# Density of states near the Fermi level and work function for a set of sheets that contain sulfur

Here we list density of states near the Fermi level and work function for 6 sheets that contain sulfur. The calculations used optB88-vdW and were run in SIESTA. Structure relaxation was done with PBE+D3(BJ) prior to the calculations listed here.

| crystal | form | DOS within 0.2 eV of the Fermi level (states/eV per atom) | work function (eV) |
|---|---|---|---|
| TaNbS4 | 2 layers | 0.538 | 5.5 |
| VWS4 | single layer | 0.524 | 6.0 |
| ReSeS | 2 layers | 0.664 | 4.5 |
| TiSnSe2S2 | 2 layers | 0.246 | 6.1 |
| TaS2 | 5 layers | 0.763 | 6.2 |
| Nb2CS2 | 3 layers | 0.309 | 5.7 |

Knowing the density of states near the Fermi level of a crystal here does not help predict its work function.